### Table of ionisation energy and electron affinity for a set of sheets that contain selenium

The table below lists the ionisation energy and electron affinity of 7 sheets that contain selenium, all calculated with r2SCAN+D3(BJ) in VASP. The geometries used here come from an earlier relaxation with PBE+D3(BJ).

| crystal | form | ionisation energy (eV) | electron affinity (eV) |
|---|---|---|---|
| BiSb3Te4Se2 | single layer | 5.165 | 4.23 |
| Sb2Te2Se | 2 layers | 4.797 | 4.25 |
| Bi2Te2Se | single layer | 5.576 | 4.38 |
| GaInSe2 | 2 layers | 5.965 | 4.52 |
| InSe | 3 layers | 5.751 | 4.58 |
| Bi2Se3 | 3 layers | 5.675 | 5.06 |
| SnSe2 | 3 layers | 6.224 | 5.31 |

Among these crystals, SnSe2 has the largest electron affinity, at 5.31 eV, while BiSb3Te4Se2 has the smallest electron affinity, at 4.23 eV. The electron affinity and the ionisation energy follow each other fairly well. A larger electron affinity usually means a higher ionisation energy. An exception to this trend shows up with Bi2Se3 and GaInSe2. Although Bi2Se3 has the larger electron affinity of the two (5.06 eV against 4.52 eV), its ionisation energy is lower, at 5.675 eV against 5.965 eV. Splitting the table helps here: crystals that contain tellurium (3 of them) average 4.29 eV in electron affinity, the remaining ones 4.87 eV.